## Elastic constant C11, elastic constant C44 and density for crystals of two elements

Calculations with SevenNet-l3i5 in SevenNet 0.13.0 provided the elastic constant C11, elastic constant C44 and density for the 16 crystals of two elements in the following table. Unlike the other columns, the mean atomic mass follows from the formula alone and was not calculated.

| crystal | structure | C11 (GPa) | C44 (GPa) | mean atomic mass (u) | density (g/cm³) |
|---|---|---|---|---|---|
| SnSe2 | Fd-3m | 41.42 | 15.7 | 92.2 | 5.380 |
| CdTe | wurtzite | 51.81 | 10.1 | 120.0 | 5.474 |
| SnTe | rock salt | 107.16 | 11.7 | 123.2 | 6.204 |
| NiCu2 | fluorite | 129.85 | 2.7 | 61.9 | 7.481 |
| ZrAl3 | Cu3Au type | 137.73 | 27.4 | 43.0 | 4.127 |
| Zn3Ru2 | P4_132 | 152.33 | 27.8 | 79.7 | 9.258 |
| GaP | rock salt | 177.16 | 28.8 | 50.3 | 5.034 |
| InN | wurtzite | 197.09 | 45.5 | 64.4 | 6.638 |
| Pd2Si | P6_3/mmc | 213.88 | 32.0 | 80.3 | 9.168 |
| ZrCo3 | Cu3Au type | 215.61 | 57.9 | 67.0 | 8.415 |
| Ga2Ir | P4/mmm | 226.72 | 21.3 | 110.6 | 10.412 |
| GaN | wurtzite | 313.87 | 82.8 | 41.9 | 5.928 |
| Fe4Co3 | R3 | 390.71 | 60.2 | 57.2 | 8.191 |
| CuIr | NiAs type | 419.42 | 45.6 | 127.9 | 15.566 |
| Co3Ru4 | R-3m | 449.86 | 67.5 | 83.0 | 10.847 |
| TiO2 | fluorite | 540.96 | 19.7 | 26.6 | 4.684 |

Among these crystals, the highest elastic constant C44 belongs to GaN, at 82.8 GPa, and the lowest to NiCu2, at 2.7 GPa. Crystals with a higher elastic constant C44 mostly have a higher elastic constant C11 as well. For InN and TiO2, the tendency is reversed. Although InN has the higher elastic constant C44 (45.5 GPa against 19.7 GPa), its elastic constant C11 of 197.09 GPa is lower than that of TiO2, 540.96 GPa. InN and CuIr have nearly the same elastic constant C44 (45.5 GPa and 45.6 GPa) but clearly different values of elastic constant C11 (197.09 GPa and 419.42 GPa).